# Minimum direct gap and effective electron mass across crystals that contain bismuth

The table below lists the calculated minimum direct gap and effective electron mass of 8 crystals that contain bismuth. All values were obtained with rSCAN in VASP 6.6.1. Before these calculations, the structures were relaxed with a different method, r2SCAN.

| crystal | structure | minimum direct gap (eV) | electron mass (mₑ) |
|---|---|---|---|
| ScIn3Bi2N6 | C2 | 0.79 | 0.28 |
| AlBiO3 | P-3m1 | 2.04 | 0.40 |
| Tl3BiCl6 | Fm-3m | 2.17 | 0.69 |
| ScBiO3 | P-3m1 | 2.35 | 0.56 |
| YBiO3 | P-3m1 | 2.73 | 0.57 |
| LaBiO3 | P-3m1 | 2.94 | 0.86 |
| Ca2TaBiO6 | Amm2 | 3.85 | 0.84 |
| Sr2TaBiO6 | Amm2 | 4.00 | 0.90 |

Of all the entries, Sr2TaBiO6 shows the largest effective electron mass and ScIn3Bi2N6 the smallest: 0.90 mₑ against 0.28 mₑ. Broadly speaking, minimum direct gap and effective electron mass increase together in this table. The trend fails for ScBiO3 against Tl3BiCl6: ScBiO3 leads in minimum direct gap (2.35 eV against 2.17 eV), but its effective electron mass is smaller (0.56 mₑ against 0.69 mₑ). In the series ScBiO3 0.56 mₑ, YBiO3 0.57 mₑ, LaBiO3 0.86 mₑ, only one element changes, moving down a group of the periodic table, and the effective electron mass rises at every step.